We calculated volume per atom and density of states near the Fermi level for 8 crystals of space group Fm-3m that contain oxygen with PBEsol, using VASP. The table gives the results. Unlike the other columns, the mean atomic mass comes from the formula alone.

| crystal | mean atomic mass (u) | volume per atom (Å³) | DOS within 0.2 eV of the Fermi level (states/eV per atom) |
|---|---|---|---|
| Sr2TiCrO6 | 37 | 11.3 | 0.351 |
| SrIrPb2O6 | 79 | 15.0 | 0.590 |
| La2ScTiO6 | 47 | 12.5 | 0.420 |
| Sr2ZnOsO6 | 53 | 12.4 | 0.370 |
| BaSrW2O6 | 69 | 12.8 | 0.312 |
| Ba2ZrNbO6 | 55 | 14.1 | 0.202 |
| Sr2ReWO6 | 64 | 12.5 | 0.310 |
| TiTaPb2O6 | 74 | 12.7 | 0.295 |

Of the crystals listed, SrIrPb2O6 has the largest volume per atom (15.0 Å³) and Sr2TiCrO6 the smallest volume per atom (11.3 Å³). The mean atomic mass and the volume per atom largely follow each other: a higher mean atomic mass usually comes with a larger volume per atom. TiTaPb2O6 departs from this. Its mean atomic mass is higher than that of Ba2ZrNbO6 (74 u against 55 u), yet its volume per atom is smaller (12.7 Å³ against 14.1 Å³). The mean volume per atom is 12.2 Å³ for the 3 crystals that contain titanium and 13.4 Å³ for the remainder.